### Band gaps of crystals with the zinc-blende structure

Below are the calculated band gaps of 7 crystals with the zinc-blende structure. The calculations used PBE as implemented in Elk. Before these calculations, all structures were relaxed with LDA. The mean atomic mass depends only on the formula of a crystal and is therefore not part of the calculated results.

```
crystal,mean atomic mass (u),band gap (eV)
GePb,139.91,0.0
InP,72.90,0.8
SnC,65.36,0.9
SiGe,50.36,0.5
GaP,50.35,1.5
AlP,28.98,1.6
BP,20.89,1.2
```

The largest band gap in the table belongs to AlP (1.6 eV), the smallest to GePb (0.0 eV). On the whole, band gap and mean atomic mass move in opposite directions here: where the band gap is larger, the mean atomic mass is mostly lower. The tendency does not hold for InP and SiGe. Although the band gap of InP is larger (0.8 eV compared with 0.5 eV), its mean atomic mass of 72.90 u is higher than the 50.36 u of SiGe. Within the series BP 1.2 eV, AlP 1.6 eV, GaP 1.5 eV, InP 0.8 eV, where one element is replaced by the next one down its group, the band gap follows no steady direction. Averaged over the 4 crystals that contain phosphorus, the band gap is 1.3 eV, while the remaining crystals average 0.5 eV.